Calculated defect formation energy, maximum shift of a host atom and gap between filled and empty levels of point defects in crystals that contain tellurium

Table contents: defect formation energy, maximum shift of a host atom and gap between filled and empty levels of 9 point defects in crystals that contain tellurium, from LDA calculations performed with CP2K.

```
crystal,crystal structure,defect,defect formation energy (eV),max. shift of a host atom (Å),gap between filled and empty levels (eV)
Ga4TeSeS2,R3m,"S-on-Se antisite, cell of 32 atoms",-0.357,0.04,0.260
Cd2TeSe,C222,"Te-on-Se antisite (site 2 of 2), cell of 24 atoms",0.353,0.14,0.494
BiSbTeSe2,–,"Se vacancy (next to 2 Bi and 1 Sb), sheet, cell of 19 atoms",1.295,0.15,0.396
CdTe,I-4m2,"Cd vacancy, +0.75% biaxial strain in the (001) plane, cell of 31 atoms",1.478,0.30,0.000
BiSbTe2Se,Cm,"Te interstitial, cell of 31 atoms",1.511,1.71,0.057
GeSb2Te2Se2,R3m,"Te vacancy (next to 3 Ge and 3 Sb), cell of 27 atoms",1.653,0.19,0.101
SnTe,R-3m,"Sn-on-Te antisite, +0.75% biaxial strain in the (0001) plane, cell of 32 atoms",1.796,0.11,0.000
Cd3HgTe2Se2,P3m1,"Cd vacancy (site 3 of 3), cell of 31 atoms",2.295,0.40,0.000
Mo4Te3Se2S3,Cm,"Mo vacancy (next to 1 S, 2 Se and 3 Te), cell of 23 atoms",3.602,0.54,0.000
```

The defect formation energy of the Mo vacancy in Mo4Te3Se2S3, 3.602 eV, is the maximum of the set. The minimum, -0.357 eV, belongs to the S-on-Se antisite in Ga4TeSeS2. In most cases the gap between filled and empty levels is smaller where the defect formation energy is higher. For the Te vacancy in GeSb2Te2Se2 and the Cd vacancy in CdTe the trend does not hold: the Te vacancy in GeSb2Te2Se2 has the higher defect formation energy (1.653 eV, 1.478 eV for the Cd vacancy in CdTe), and its gap between filled and empty levels of 0.101 eV is larger than the 0.000 eV of the Cd vacancy in CdTe.